# Values of maximum zone-centre phonon frequency without LO shift, elastic constant C44 and lattice parameter a calculated for crystals with the Heusler structure that contain germanium

For 11 crystals with the Heusler structure that contain germanium, the maximum zone-centre phonon frequency without LO shift, elastic constant C44 and lattice parameter a given below were calculated with PBEsol in the unnamed plane-wave code.

| crystal | max. phonon at Γ, no LO shift (cm⁻¹) | C44 (GPa) | a (Å) |
|---|---|---|---|
| MnCo2Ge | 276.96 | 144 | 5.6532 |
| MnNi2Ge | 248.64 | 90 | 5.7162 |
| MgNi2Ge | 330.98 | 74 | 5.8325 |
| Ni2AgGe | 227.02 | 16 | 5.8825 |
| Ru2SiGe | 276.81 | 69 | 5.9099 |
| VRuGe2 | 219.76 | 18 | 6.0634 |
| RuWGe2 | 210.97 | 32 | 6.1117 |
| IrWGe2 | 210.43 | 48 | 6.1371 |
| PtWGe2 | 193.59 | 60 | 6.2008 |
| LiIn2Ge | 215.16 | 10 | 6.9945 |
| Ac2ZnGe | 124.31 | 27 | 7.6655 |

Ordered by elastic constant C44, the crystals fall roughly into the reverse order of lattice parameter a. Compared with Ni2AgGe, PtWGe2 has a higher elastic constant C44 (60 GPa against 16 GPa) but a larger lattice parameter a (6.2008 Å against 5.8825 Å), contrary to the trend. The lowest elastic constant C44, 10 GPa, belongs to LiIn2Ge, and the highest, 144 GPa, to MnCo2Ge.